Calculated volume per atom, formation energy and density are tabulated for 7 crystals of three elements. Calculations were done with PBEsol in VASP.

| crystal | structure | volume per atom (Å³) | formation energy (eV/atom) | density (g/cm³) |
|---|---|---|---|---|
| ZrNbF6 | Fm-3m | 17.63 | -2.9738 | 3.510 |
| GaAlAs2 | Pmn2_1 | 22.80 | -0.3704 | 4.489 |
| AlAuS3 | Cc | 19.42 | -0.4403 | 5.476 |
| FeRuSi4 | Pmma | 13.23 | -0.4780 | 5.631 |
| In3SbN2 | P3m1 | 19.95 | 0.0830 | 6.858 |
| CeGa2Co2 | I4/mmm | 15.85 | -0.3801 | 8.329 |
| RbCd6Au4 | P-6m2 | 22.16 | -0.1692 | 10.543 |

A tendency is seen: as the formation energy rises, the volume per atom mostly rises with it. Against this trend, the volume per atom of In3SbN2 (19.95 Å³) is smaller than that of GaAlAs2 (22.80 Å³), even though the formation energy of In3SbN2 (0.0830 eV/atom) is higher than that of GaAlAs2 (-0.3704 eV/atom). At 22.80 Å³, the volume per atom of GaAlAs2 is the largest in the table. The smallest is that of FeRuSi4, at 13.23 Å³.